Computed lattice parameter a, Fermi velocity and density of states near the Fermi level for a set of crystals with the zinc-blende structure

The table below lists the lattice parameter a, Fermi velocity and density of states near the Fermi level of 9 crystals with the zinc-blende structure, all calculated with r2SCAN in VASP.

```
crystal  a (Å)  mean Fermi velocity (×10⁵ m/s)  DOS within 0.2 eV of the Fermi level (states/eV per atom)
CuF      4.786                             0.9                                                       1.33
GaGe     5.708                             7.9                                                       0.56
SnAs     6.379                             4.7                                                       0.92
PdSi     5.412                            10.2                                                       0.42
TiSb     6.242                             2.4                                                       1.24
RuN      4.540                             4.9                                                       0.55
YS       6.111                             5.8                                                       0.50
FeN      4.209                             4.1                                                       0.55
PdSe     5.650                             6.4                                                       0.88
```

The Fermi velocity and the density of states near the Fermi level broadly move in opposite directions. Where the Fermi velocity is higher, the density of states near the Fermi level is usually lower. The trend does not hold for every pair. For PdSe the Fermi velocity is 6.4 ×10⁵ m/s, higher than the 4.1 ×10⁵ m/s of FeN, but the density of states near the Fermi level of PdSe is 0.88 states/eV per atom, which is higher than the 0.55 states/eV per atom found for FeN. Among all entries, the highest density of states near the Fermi level is found for CuF and the lowest density of states near the Fermi level for PdSi, with values of 1.33 states/eV per atom and 0.42 states/eV per atom respectively.